Calculated mean nearest-neighbour distance and band gap of single layers

Each of the 10 single layers in this table comes with its mean nearest-neighbour distance and band gap, as calculated with PBE in GPAW.

| crystal | mean nearest-neighbour distance (Å) | band gap (eV) |
|---|---|---|
| ZrTe5 | 2.90 | 0.000 |
| Hf3SnTe4Se4 | 2.75 | 0.000 |
| Sn3TeSe4S | 2.72 | 0.159 |
| Hf2TaSe6 | 2.64 | 0.000 |
| HfTiTeSe3 | 2.64 | 0.000 |
| Bi4SeS5 | 2.63 | 1.173 |
| Mo3TeSe5 | 2.56 | 1.375 |
| W2MoSnSe2S6 | 2.46 | 0.000 |
| W4SeS7 | 2.44 | 0.000 |
| ReMoSeS3 | 2.42 | 0.000 |

No crystal in the table exceeds the mean nearest-neighbour distance of ZrTe5, at 2.90 Å, and none falls below that of ReMoSeS3, at 2.42 Å. There is no clear trend linking band gap and mean nearest-neighbour distance among these crystals.